### Computed formation energy, volume per atom and density of crystals that contain nitrogen

Here are 16 crystals that contain nitrogen with their formation energy, volume per atom and density. None of these numbers were measured. They come from PBEsol calculations run in VASP 6.6.1. The mean atomic mass is simply worked out from the chemical formula, not from the calculations.

\begin{tabular}{lrrrrr}
\hline
crystal & structure & formation energy (eV/atom) & volume per atom (Å³) & mean atomic mass (u) & density (g/cm³) \\
\hline
Al3NO3 & R-3m & -2.633 & 9.147 & 20 & 3.7 \\
Ti3P2N2 & P2\_1/m & -1.031 & 14.901 & 33 & 3.7 \\
GaAlN2 & P-4m2 & -1.058 & 10.915 & 31 & 4.7 \\
Y3Sc2BN6 & Cm & -1.466 & 12.699 & 38 & 4.9 \\
Al3GaIn2As3N3 & Cm & -0.279 & 17.911 & 54 & 5.0 \\
AlGa4PN4 & Imm2 & -0.553 & 12.691 & 39 & 5.1 \\
BaSnNCl & R3m & -0.821 & 24.041 & 76 & 5.3 \\
YScN2 & P-3m1 & -1.936 & 12.728 & 40 & 5.3 \\
AlIn2AsN2 & Imm2 & -0.276 & 17.148 & 60 & 5.8 \\
LiCdN & half-Heusler & -0.033 & 12.482 & 44 & 5.9 \\
MoN & P6\_3mc & -0.641 & 9.838 & 55 & 9.3 \\
HfTiNbN3 & Cmmm & -1.707 & 10.451 & 60 & 9.6 \\
TiRuWN3 & Pm & -0.624 & 9.885 & 62 & 10.5 \\
ZrWN2 & R-3m & -1.007 & 10.782 & 76 & 11.7 \\
Ta3Mo3N4 & P4mm & -0.901 & 11.417 & 89 & 12.9 \\
VW4N5 & I4/m & -0.298 & 9.915 & 86 & 14.3 \\
\hline
\end{tabular}

By mean atomic mass, Al3GaIn2As3N3 and MoN are almost twins, at 54 u and 55 u. By density they are not. It is 5.0 g/cm³ for Al3GaIn2As3N3 and 9.3 g/cm³ for MoN. Sort the crystals by mean atomic mass, and the density mostly climbs along with it. Not every crystal fits. BaSnNCl has a higher mean atomic mass than MoN, 76 u against 55 u. Yet its density is lower, 5.3 g/cm³ against 9.3 g/cm³. The volume per atom of BaSnNCl is 24.041 Å³. For MoN it is 9.838 Å³. This is why BaSnNCl ends up less dense than MoN, even though its atoms weigh more. Likewise, compare Al3GaIn2As3N3 with YScN2. The mean atomic mass is 54 u for Al3GaIn2As3N3 and 40 u for YScN2. The density is 5.0 g/cm³ for Al3GaIn2As3N3 and 5.3 g/cm³ for YScN2. Here the crystal with the higher mean atomic mass has the density that is lower. More room per atom explains the result. At 17.911 Å³, the atoms of Al3GaIn2As3N3 have more space than those of YScN2, at 12.728 Å³. This outweighs their greater mass and makes Al3GaIn2As3N3 the less dense crystal. On average, the density is 12.2 g/cm³ for the 3 crystals that contain tungsten, and 6.2 g/cm³ for the others.

Calculations like these cannot tell whether every one of these crystals can actually be made. Some exist only on paper.